Below are HSE06 results for 15 crystals that contain gallium. The calculations were run in VASP and give the Debye temperature and elastic constant C33 of each crystal.

| crystal | structure | elastic Debye temperature (K) | C33 (GPa) |
|---|---|---|---|
| GaAgSe2 | I-42d | 214 | 66.76 |
| GaCuSe2 | I-42d | 282 | 93.48 |
| Al4GaSb2As3 | I-4m2 | 344 | 100.92 |
| Ga2SiSe | I-42d | 339 | 103.45 |
| Ga2CdSiAs4 | I-42m | 330 | 104.56 |
| Ga2SiS | I-42d | 385 | 114.35 |
| Al4GaAs3P2 | I-4m2 | 437 | 126.92 |
| Al4GaAs3N2 | I-4m2 | 481 | 146.13 |
| AgGaS2 | P3m1 | 238 | 175.98 |
| GaWBiO6 | P312 | 406 | 180.66 |
| GaBiTeO6 | P312 | 441 | 191.40 |
| GaP | wurtzite | 450 | 196.77 |
| GaBiSeO6 | P312 | 471 | 212.37 |
| GaBiSO6 | P312 | 505 | 237.74 |
| GaN | wurtzite | 643 | 396.29 |

There is a tendency for elastic constant C33 and Debye temperature to move in the same direction. Crystals with a higher elastic constant C33 mostly show a higher Debye temperature. An example against the trend is AgGaS2. Its elastic constant C33 of 175.98 GPa exceeds the 100.92 GPa of Al4GaSb2As3. Its Debye temperature of 238 K is nonetheless lower than that of Al4GaSb2As3, which is 344 K. Another exception is found for GaBiTeO6 and Al4GaAs3N2. The elastic constant C33 of GaBiTeO6 is higher, at 191.40 GPa compared with 146.13 GPa for Al4GaAs3N2. Yet the Debye temperature of GaBiTeO6 is lower, at 441 K compared with 481 K. The Debye temperature of GaN is the highest in this set, at 643 K. At the other end, GaAgSe2 has a Debye temperature of 214 K. For GaBiSO6 505 K, GaBiSeO6 471 K, GaBiTeO6 441 K, the Debye temperature decreases monotonically. The only change along the series is one element descending its group.